A table of mean nearest-neighbour distance and elastic constant C13 for crystals that contain gallium

The table lists the calculated mean nearest-neighbour distance and elastic constant C13 of 13 crystals that contain gallium, obtained at the MACE-MPA-0+D3(BJ) level with MACE. The column of mean atomic masses derived from the formulas, not from the calculations.

\begin{tabular}{lrrr}
\hline
crystal & mean nearest-neighbour distance (Å) & C13 (GPa) & mean atomic mass (u) \\
\hline
Ga2SeS (P-6m2) & 2.40 & 14 & 62.6 \\
ScGaIn2As4 (P3m1) & 2.58 & 38 & 80.5 \\
GaCuS2 (R-3m) & 2.19 & 51 & 49.3 \\
Lu2GaInO6 (P-6m2) & 2.06 & 123 & 63.0 \\
ScGaCu2O4 (P-3m1) & 1.91 & 93 & 38.2 \\
Al5GaN6 (R32) & 1.89 & 148 & 24.1 \\
GaInAs2 (P-4m2) & 2.53 & 53 & 83.6 \\
Ga5InAs6 (P3m1) & 2.48 & 37 & 76.1 \\
Lu2YGaO6 (P-6m2) & 2.08 & 106 & 60.5 \\
Lu2GaInO6 (R3) & 2.07 & 108 & 63.0 \\
Al3GaIn2N6 (P31m) & 1.94 & 91 & 38.7 \\
AlGa2Sb3 (P3m1) & 2.65 & 32 & 88.6 \\
GaIn3Te4 (P3m1) & 2.74 & 9 & 115.6 \\
\hline
\end{tabular}

Broadly, the crystals with the larger mean nearest-neighbour distances were those with the lower elastic constants C13. A counterexample came from ScGaIn2As4 and Ga2SeS: with 2.58 Å the mean nearest-neighbour distance of ScGaIn2As4 was larger than the 2.40 Å of Ga2SeS, but its elastic constant C13 of 38 GPa was higher than 14 GPa. At one end of the range was Al5GaN6, with an elastic constant C13 of 148 GPa. At the other was GaIn3Te4, with 9 GPa.